This table holds calculated band gaps for 12 crystals that contain indium. The method is HSE03, and the program is VASP. The geometries come from an earlier relaxation with PBE, not from the method used for the values. Mean atomic mass is given for reference. It is determined by the formula, not computed.

```
crystal       structure  band gap (eV)  mean atomic mass (u)
ScAl2InO6            R3            4.7                 30.97
Al3InAs4          P-43m            1.8                 61.93
YScInN3           P-3m1            1.7                 48.45
AlInAsP            Pmm2            1.5                 61.92
Ga2In3P5          I-4m2            1.4                 63.88
InCuO2             R-3m            1.3                 52.59
ScInN2           P4/mmm            1.2                 46.95
AlIn3Sb2P2         Amm2            0.4                 84.61
In2TlP3           I-4m2            0.4                 87.82
In4As3P           P-43m            0.3                 89.38
InN         zinc blende            0.2                 64.41
In3SbAs2          I-4m2            0.0                102.68
```

Crystals with a larger band gap mostly have a lower mean atomic mass. Al3InAs4 and ScInN2 go against this. Al3InAs4 has the larger band gap, 1.8 eV to 1.2 eV, while its mean atomic mass of 61.93 u is higher than the 46.95 u of ScInN2. The band gap ranges from 0.0 eV for In3SbAs2 up to 4.7 eV for ScAl2InO6. Split the table: 3 crystals contain scandium. Their mean band gap is 2.5 eV, against 0.8 eV for the rest.